For 6 crystals of space group R3m that contain phosphorus, the table gives Young's modulus, density and elastic constant C13 as calculated with r2SCAN in VASP.

```
crystal    Young's modulus (GPa)  density (g/cm³)  C13 (GPa)
GaBP2                      203.6            3.740      49.88
AlBP2                      190.3            2.588      50.48
Al2PN                      172.9            2.743      61.93
Al3GaAs3P                  118.0            3.797      38.22
InCdPS                      68.7            4.704      40.66
ScCdPS                      39.5            3.562      49.56
```

- The density ranges from 2.588 g/cm³ for AlBP2 to 4.704 g/cm³ for InCdPS.
- As a rule, where the density is higher, the elastic constant C13 is lower.
- Against this tendency, GaBP2 has a higher density than ScCdPS (3.740 g/cm³ against 3.562 g/cm³) and yet a higher elastic constant C13 (49.88 GPa against 49.56 GPa).
- For the 3 crystals that contain aluminium, the mean density is 3.043 g/cm³. For the rest it is 4.002 g/cm³.

Such calculations leave open whether all of these crystals can be made. Several exist only on paper.